For 11 point defects in crystals that contain tantalum, the change in volume per atom, distance to the site's neighbours and substitution energy were calculated in Quantum ESPRESSO at the rev-vdW-DF2 level and are listed in the table.

```
crystal     crystal structure                      defect  change in volume (%)  mean distance to neighbours (Å)  substitution energy (eV)
TaTeSe                  P-6m2  Bi-doped, cell of 24 atoms                 1.933                           3.0678                       2.1
TaWSe3S                  P3m1  Bi-doped, cell of 24 atoms                 3.116                           2.9912                       2.8
TaMoTe2Se2              P-6m2  Bi-doped, cell of 24 atoms                −0.415                           2.9107                       1.2
TaWTeSe3                 P3m1  Sb-doped, cell of 24 atoms                 3.021                           2.8831                       3.1
TaWTe2Se2                P3m1  Bi-doped, cell of 24 atoms                 1.311                           2.8480                       2.1
TaW3S8                   Pmm2  Bi-doped, cell of 24 atoms                 5.281                           2.6505                       5.6
HfTaSe4                 P-3m1  As-doped, cell of 24 atoms                −1.031                           2.6470                       1.7
TaMoS4                  P-6m2  As-doped, cell of 24 atoms                 0.483                           2.6470                       2.4
TaMoTe2S2               P-6m2  Sc-doped, cell of 24 atoms                 2.237                           2.5655                      −1.4
TaWS4                   P-6m2   P-doped, cell of 24 atoms                 0.060                           2.4613                       2.2
TaMoTeSe3                P3m1   N-doped, cell of 24 atoms                −1.071                           1.9948                      −0.2
```

Across the table the change in volume per atom ranges from −1.071 % for N-doped TaMoTeSe3 to 5.281 % for Bi-doped TaW3S8. Crystals with a higher substitution energy mostly have a larger change in volume per atom as well. An exception appears with P-doped TaWS4, whose substitution energy of 2.2 eV exceeds that of Sc-doped TaMoTe2S2 (−1.4 eV). Its change in volume per atom, 0.060 %, is nevertheless smaller than that of Sc-doped TaMoTe2S2, 2.237 %. The mean change in volume per atom is 2.558 % for the 5 crystals that contain tungsten and 0.356 % for all others.

Energies of the neutral defects here are computed for atoms taken from or given to the pure elements.